### Bromine-doped crystals that contain selenium: substitution energy and maximum gap near the Fermi level

Listed here are 7 bromine-doped crystals that contain selenium together with their substitution energy and maximum gap near the Fermi level. The calculations used r2SCAN as implemented in VASP 6.6.1.

| crystal | crystal structure | defect | substitution energy (eV) | max. gap near the Fermi level (eV) |
|---|---|---|---|---|
| ScInSe2 | R3m | Br-doped, cell of 28 atoms | −0.079 | 0.8 |
| Bi3SbTe3Se3 | – | Br-doped, sheet, cell of 20 atoms | 0.071 | 0.9 |
| Mg2Hg2SeS3 | Fmm2 | Br-doped, cell of 32 atoms | 0.460 | 1.3 |
| Ga2HgSe4 | I-4 | Br-doped, cell of 35 atoms | 0.773 | 1.4 |
| Mg6TeSe3S2 | P3m1 | Br-doped, cell of 48 atoms | 1.913 | 1.9 |
| Mg3TeSeS | Imm2 | Br-doped, cell of 30 atoms | 2.036 | 2.4 |
| Zn6SeS5 | P3m1 | Br-doped, cell of 48 atoms | 2.298 | 2.0 |

Of all entries, Br-doped Mg3TeSeS has the largest maximum gap near the Fermi level (2.4 eV) and Br-doped ScInSe2 the smallest (0.8 eV). On the whole, maximum gap near the Fermi level follows substitution energy: where the substitution energy is higher, the maximum gap near the Fermi level tends to be larger. The trend does not hold for Br-doped Zn6SeS5 and Br-doped Mg3TeSeS. Although the substitution energy of Br-doped Zn6SeS5 is higher (2.298 eV versus 2.036 eV), its maximum gap near the Fermi level is smaller (2.0 eV versus 2.4 eV). For the 4 entries that contain sulfur, the mean maximum gap near the Fermi level comes to 1.9 eV, while the rest come to 1.0 eV.

All defects are neutral. Their energies refer to atoms exchanged with the pure elements.